This table contains 10 crystals of space group P4/mmm. Their mean nearest-neighbour distance and density of states near the Fermi level were computed in SIESTA with vdW-DF.

| crystal | mean nearest-neighbour distance (Å) | DOS within 0.2 eV of the Fermi level (states/eV per atom) |
|---|---|---|
| Mn2Cr2C | 2.05 | 1.21 |
| LiMgH2 | 2.07 | 0.23 |
| HfTiN2 | 2.23 | 0.44 |
| HfNbC2 | 2.30 | 0.32 |
| ZrNbC2 | 2.31 | 0.33 |
| TaAl3Ni2 | 2.59 | 0.41 |
| NbAl3Ni2 | 2.59 | 0.43 |
| TiNbAl2Ru4 | 2.69 | 0.66 |
| TaAl | 2.85 | 0.37 |
| LiMg | 3.00 | 0.41 |

No clear relation between the mean nearest-neighbour distance and the density of states near the Fermi level is seen in this table. The largest mean nearest-neighbour distance in the table is found for LiMg (3.00 Å), the smallest for Mn2Cr2C (2.05 Å). The mean nearest-neighbour distance is nearly the same for Mn2Cr2C (2.05 Å) and LiMgH2 (2.07 Å), but the density of states near the Fermi level differs clearly: 1.21 states/eV per atom against 0.23 states/eV per atom.